## Table of crystals that contain niobium with bulk modulus and volume per atom

This table covers 12 crystals that contain niobium. It shows the bulk modulus and volume per atom of each. The values were computed with PET-OMAD-S, using UPET.

| crystal | bulk modulus (GPa) | volume per atom (Å³) |
|---|---|---|
| NbVCN (P3m1) | 290.71 | 9.84 |
| NbCo2Rh (P4/mmm) | 227.25 | 12.51 |
| NbVPC (R3m) | 212.00 | 12.25 |
| TaNb5P6 (Pmm2) | 178.38 | 15.52 |
| TaNbSi2Ge2 (Cm) | 154.02 | 15.19 |
| ZrNbPd2Si4 (Pm) | 152.08 | 15.35 |
| Nb7V (P2/m) | 148.73 | 17.01 |
| TaNbBi2 (Imm2) | 117.78 | 22.40 |
| Li2NbVO6 (R3) | 106.75 | 9.93 |
| Nb2BiSbS4 (P-3m1) | 82.09 | 20.76 |
| NbAu3Se2S2 (Cmm2) | 38.35 | 26.30 |
| NbBiAs2I2 (Imm2) | 15.68 | 30.97 |

NbVCN has the highest bulk modulus in the table, at 290.71 GPa. NbBiAs2I2 has the lowest, at 15.68 GPa. Crystals with a higher bulk modulus mostly have a smaller volume per atom. This is a tendency, not a strict rule. An exception: TaNb5P6 has a bulk modulus of 178.38 GPa, above the 106.75 GPa of Li2NbVO6. Its volume per atom, 15.52 Å³, is larger than the 9.93 Å³ of Li2NbVO6. Consider the 3 crystals that contain bismuth. On average their bulk modulus is 71.85 GPa. The other crystals average 167.59 GPa.